# Calculated density and mean nearest-neighbour distance of crystals that contain aluminium

The table lists the density and mean nearest-neighbour distance of 14 crystals that contain aluminium, calculated with PET-OMat-S in UPET. Unlike the other columns, the mean atomic mass is fixed by the formula alone.

```
crystal,structure,density (g/cm³),mean nearest-neighbour distance (Å),mean atomic mass (u)
ZrHfAlPt,F-43m,11.08,2.882,122.9
Al2AuPd,Heusler,9.63,2.715,89.3
AlGa2InSb4,R3m,5.03,2.713,96.0
AlCuSn,I4mm,6.28,2.706,69.7
LaMn4Al8,I4/mmm,4.75,2.630,44.2
Al2Ru,Fddd,6.09,2.593,51.7
Al6CoPt3,P3m1,8.56,2.502,80.6
Al4Ni8BiSb3,Cm,7.94,2.486,72.0
AlGa2As3,Cc,4.56,2.485,65.2
Al4As3P,R3m,3.30,2.443,45.5
LaAl2FeO6,I-42m,5.55,1.981,34.5
Sc2AlGaN4,I-4,3.92,1.977,30.3
LaScAl2O6,Imm2,5.27,1.976,33.4
ScAl2BN4,Pm,3.34,1.750,20.7
```

The density of ZrHfAlPt, 11.08 g/cm³, is the highest in the table, and that of Al4As3P, 3.30 g/cm³, is the lowest. On the whole, the mean atomic mass rises with the density, though not in every case. The tendency does not hold for AlCuSn and AlGa2InSb4: the density of AlCuSn is higher (6.28 g/cm³ against 5.03 g/cm³), but its mean atomic mass, 69.7 u, is lower than that of AlGa2InSb4, 96.0 u. AlGa2InSb4 owes its lower density relative to AlCuSn to the room its atoms take up: 31.69 Å³ per atom, compared with 18.45 Å³. Since density is mass per atom over volume per atom, this outweighs the heavier atoms. The 3 crystals that contain scandium have a mean density of 4.18 g/cm³, the others one of 6.62 g/cm³.